Band gap, density and volume per atom computed for a set of crystals that contain gallium

The table lists the band gap, density and volume per atom of 14 crystals that contain gallium, calculated with HSE06 in the unnamed plane-wave code. The mean atomic mass is given by the composition and needs no calculation.

| crystal | structure | band gap (eV) | density (g/cm³) | mean atomic mass (u) | volume per atom (Å³) |
|---|---|---|---|---|---|
| Ga2Te5 | I4/m | 1.6 | 5.66 | 111 | 32.6 |
| AlGa4Sb4N | R3m | 0.0 | 5.34 | 81 | 25.1 |
| Al3GaGeSb2Te | Cm | 1.3 | 4.40 | 74 | 28.1 |
| Ga2SbP | P-4m2 | 0.8 | 4.97 | 73 | 24.4 |
| GaAs | wurtzite | 1.3 | 5.23 | 72 | 22.9 |
| GaCdAsS | R3m | 1.3 | 4.98 | 72 | 24.1 |
| SrAlGaSe4 | P4/nbm | 2.8 | 4.37 | 71 | 27.2 |
| Al3GaCd4As4S4 | R3m | 1.9 | 4.45 | 64 | 24.0 |
| GaBiTeO6 | P312 | 3.7 | 7.23 | 56 | 12.8 |
| Ba2Sc3GaO8 | P3 | 4.8 | 3.91 | 43 | 18.4 |
| ScGa4In3O12 | C2/m | 3.7 | 6.29 | 43 | 11.4 |
| Zn2GaNO2 | Cmc2_1 | 2.6 | 5.79 | 41 | 11.8 |
| AlGa3P2N2 | I4/mmm | 0.0 | 5.20 | 41 | 13.0 |
| ScGaO3 | P6_3/mmc | 4.7 | 4.92 | 33 | 11.0 |

A higher mean atomic mass mostly goes with a larger volume per atom in this table. Compared with SrAlGaSe4, Ga2SbP goes against the tendency. Its mean atomic mass is higher (73 u against 71 u), but its volume per atom is smaller (24.4 Å³ against 27.2 Å³). The 5 crystals that contain oxygen have a mean volume per atom of 13.1 Å³. The others have a mean volume per atom of 24.6 Å³. Of all entries, Ga2Te5 has the largest volume per atom (32.6 Å³) and ScGaO3 the smallest volume per atom (11.0 Å³).